## Maximum atomic spin moment and maximum gap near the Fermi level of point defects in crystals that contain oxygen

The table below lists the maximum atomic spin moment and maximum gap near the Fermi level of 10 point defects in crystals that contain oxygen, all calculated with MS2 in GPAW 26.7.0. The structures used here had previously been relaxed with PBE.

| crystal | crystal structure | defect | max. spin moment of an atom (μB) | max. gap near the Fermi level (eV) |
|---|---|---|---|---|
| HfTiO4 | Pmma | 12.5% N | 0.287 | 1.169 |
| RbClO3 | R3m | 25% Sr | 0.079 | 4.294 |
| TaAlPb2O6 | P4/mmm | O vacancy (next to 2 Ta), cell of 29 atoms | 0.003 | 0.991 |
| ZnSnO3 | R32 | N-doped, cell of 40 atoms | 0.266 | 1.022 |
| BeO | wurtzite | 12.5% Li, +2.4% biaxial strain in the (0001) plane | 0.165 | 6.982 |
| SrCu2O2 | I4_1/amd | N-doped, cell of 30 atoms | 0.164 | 1.442 |
| Mg2NbAlO6 | R3 | 25% Au | 0.482 | 1.991 |
| Cd2Sn3O8 | C2/m | Cd-on-Sn antisite (site 2 of 2), cell of 26 atoms | 0.245 | 0.533 |
| SiO2 | C2 | Ag-doped, cell of 24 atoms | 0.267 | 3.909 |
| HgSO4 | – | Ga-doped, sheet, cell of 24 atoms | 0.408 | 1.411 |

There is no evident connection here between the maximum atomic spin moment and the maximum gap near the Fermi level. With maximum atomic spin moments of 0.266 μB and 0.267 μB, N-doped ZnSnO3 and Ag-doped SiO2 are almost alike in this respect, but their maximum gaps near the Fermi level, 1.022 eV and 3.909 eV, are clearly apart. The largest maximum gap near the Fermi level in the table belongs to BeO with 12.5% Li (6.982 eV), and the smallest to the Cd-on-Sn antisite in Cd2Sn3O8 (0.533 eV).